**Maximum atomic spin moment and gap between filled and empty levels computed for point defects in crystals that contain aluminium**

This entry recorded the maximum atomic spin moment and gap between filled and empty levels of 6 point defects in crystals that contain aluminium. All values were calculated at the r2SCAN+rVV10 level with the unnamed code. Structural relaxation had been carried out earlier with a different method, r2SCAN.

| crystal | crystal structure | defect | max. spin moment of an atom (μB) | gap between filled and empty levels (eV) |
|---|---|---|---|---|
| AlN | zinc blende | N vacancy, cell of 53 atoms | 0.02 | 0.00 |
| Al2SiGeO7 | Cm | Fe-doped, cell of 44 atoms | 2.83 | 0.75 |
| Al4AsP3 | Amm2 | Sn-doped, cell of 48 atoms | 0.12 | 0.36 |
| MnAlO3 | P-1 | Zn-doped, cell of 30 atoms | 3.25 | 0.50 |
| BaAl2O4 | P6_322 | Zn-doped, cell of 42 atoms | 0.16 | 0.00 |
| AlHO2 | Pa-3 | P-doped, cell of 32 atoms | 0.18 | 1.52 |

Of the crystals listed, Zn-doped MnAlO3 had the largest maximum atomic spin moment, 3.25 μB, and the N vacancy in AlN had the smallest maximum atomic spin moment, 0.02 μB. The crystals with the larger gap between filled and empty levels generally also had the larger maximum atomic spin moment. Not every crystal followed this tendency. P-doped AlHO2, with a gap between filled and empty levels of 1.52 eV, had a larger gap between filled and empty levels than Zn-doped MnAlO3 (0.50 eV), yet its maximum atomic spin moment of 0.18 μB was smaller than the 3.25 μB of Zn-doped MnAlO3.